**Computed elastic constant C33 and maximum zone-centre phonon frequency without LO shift for a set of crystals that contain niobium**

Each row of the table corresponds to one of 10 crystals that contain niobium and gives its elastic constant C33 and maximum zone-centre phonon frequency without LO shift. The values were calculated with PET-OMat-S using UPET 0.3.1.

| crystal | C33 (GPa) | max. phonon at Γ, no LO shift (cm⁻¹) |
|---|---|---|
| NbGaCu4O8 (I-4m2) | 38 | 792.05 |
| NbMnC (I-4m2) | 142 | 768.11 |
| TaNbCN (R-3m) | 482 | 696.01 |
| TiTa2Nb2WN6 (P-6) | 571 | 662.84 |
| Nb4MoCN4 (R3m) | 370 | 655.80 |
| Ta2NbN3 (P-6) | 623 | 652.55 |
| Zr2Nb2CrC5 (R-3m) | 426 | 641.44 |
| NbWSi2 (R-3m) | 189 | 386.25 |
| Nb7Ru (I4/mmm) | 280 | 237.27 |
| TaNbMo (P3m1) | 239 | 201.91 |

There is no evident connection between the maximum zone-centre phonon frequency without LO shift and the elastic constant C33 of the crystals listed here. The maximum zone-centre phonon frequency without LO shift hardly separates Nb4MoCN4 (655.80 cm⁻¹) from Ta2NbN3 (652.55 cm⁻¹), while the elastic constant C33 does: 370 GPa against 623 GPa. Among the crystals listed, the highest elastic constant C33 belongs to Ta2NbN3 (623 GPa) and the lowest elastic constant C33 to NbGaCu4O8 (38 GPa). The 4 crystals that contain nitrogen have a mean elastic constant C33 of 512 GPa, compared with 219 GPa for the rest.